Mean nearest-neighbour distance, density and formation energy across a set of crystals that contain vanadium

None of the values in this table are measured. The mean nearest-neighbour distance, density and formation energy of these 13 crystals that contain vanadium come from PBEsol calculations carried out in GPAW. The mean atomic mass in the table is not a calculated result. It follows directly from the chemical formula.

\begin{tabular}{lrrrrr}
\hline
crystal & structure & mean nearest-neighbour distance (Å) & density (g/cm³) & formation energy (eV/atom) & mean atomic mass (u) \\
\hline
TiVO4 & Pmc2\_1 & 1.818 & 2.817 & -2.6763 & 27.1 \\
V3O4 & Fd-3m & 1.915 & 5.035 & -2.0435 & 31.0 \\
LiVGaS4 & Imma & 2.360 & 3.377 & -0.8523 & 36.5 \\
V2GeC & C2/m & 2.154 & 6.525 & -0.4756 & 46.6 \\
VSiGe & F222 & 2.510 & 6.248 & -0.3652 & 50.6 \\
TiTa2V5C4 & P3m1 & 2.057 & 8.420 & -0.5053 & 59.4 \\
HfVN2 & P-6m2 & 2.128 & 10.718 & -1.3715 & 64.4 \\
Li3VTe4 & Pm-3m & 2.942 & 4.744 & 0.0773 & 72.8 \\
Zr2V & P-6m2 & 2.811 & 6.728 & 0.2462 & 77.8 \\
TaNb2VAs2P2 & Pmn2\_1 & 2.475 & 8.308 & -0.8380 & 78.7 \\
HfVNi2 & P4/mmm & 2.537 & 10.550 & -0.1950 & 86.7 \\
V3Rh12Sb & Im-3m & 2.640 & 11.383 & -0.3570 & 94.3 \\
VTl3S4 & I-43m & 2.481 & 6.432 & -0.5772 & 99.0 \\
\hline
\end{tabular}

The largest mean nearest-neighbour distance in the table belongs to Li3VTe4, at 2.942 Å, and the smallest to TiVO4, at 1.818 Å. A higher formation energy usually goes with a larger mean nearest-neighbour distance in this table. This is a tendency, and it has exceptions. The tendency does not hold everywhere. Take TiTa2V5C4 and LiVGaS4: TiTa2V5C4 has the higher formation energy, -0.5053 eV/atom against -0.8523 eV/atom, but its mean nearest-neighbour distance of 2.057 Å is smaller than the 2.360 Å of LiVGaS4.